## Computed mean nearest-neighbour distance, density and band gap, crystals of three elements

The table gives mean nearest-neighbour distance, density and band gap for 15 crystals of three elements, calculated with rSCAN in VASP 6.6.1. Unlike the other columns, mean atomic mass follows from the formula alone.

| crystal | structure | mean nearest-neighbour distance (Å) | density (g/cm³) | band gap (eV) | mean atomic mass (u) |
|---|---|---|---|---|---|
| In2NiAg | P3m1 | 2.69 | 8.605 | 0.000 | 99 |
| AuPdSn8 | C222 | 2.81 | 8.412 | 0.000 | 125 |
| MgInAg2 | Heusler | 2.90 | 7.877 | 0.000 | 89 |
| Mg4Ag3Au | Im-3m | 2.85 | 7.215 | 0.000 | 77 |
| Ta2NbAl6 | C222 | 2.71 | 6.821 | 0.000 | 69 |
| ScTaO4 | Cmmm | 2.00 | 6.747 | 3.039 | 48 |
| AlInO3 | C2/m | 1.92 | 5.821 | 2.870 | 38 |
| SrTiO3 | P4/mbm | 2.12 | 5.098 | 2.241 | 37 |
| Sc3GaN4 | Pmmm | 2.20 | 4.937 | 0.888 | 33 |
| Al3InSb4 | R3m | 2.69 | 4.589 | 1.120 | 85 |
| Cs2CO3 | P6_3/mcm | 1.91 | 4.423 | 3.764 | 54 |
| LiZnP | half-Heusler | 2.47 | 3.711 | 1.583 | 34 |
| NaScO2 | R-3m | 2.20 | 3.574 | 4.545 | 25 |
| B2PN | P-4m2 | 1.73 | 3.193 | 0.727 | 17 |
| SrAl2Si2 | P-3m1 | 2.65 | 2.916 | 0.000 | 40 |

As a rule, though with exceptions, a crystal with a larger mean nearest-neighbour distance here has a smaller band gap. Not every pair follows the tendency. NaScO2 has a larger mean nearest-neighbour distance than B2PN (2.20 Å and 1.73 Å), but its band gap is larger (4.545 eV and 0.727 eV). The mean nearest-neighbour distance ranges from 1.73 Å for B2PN to 2.90 Å for MgInAg2.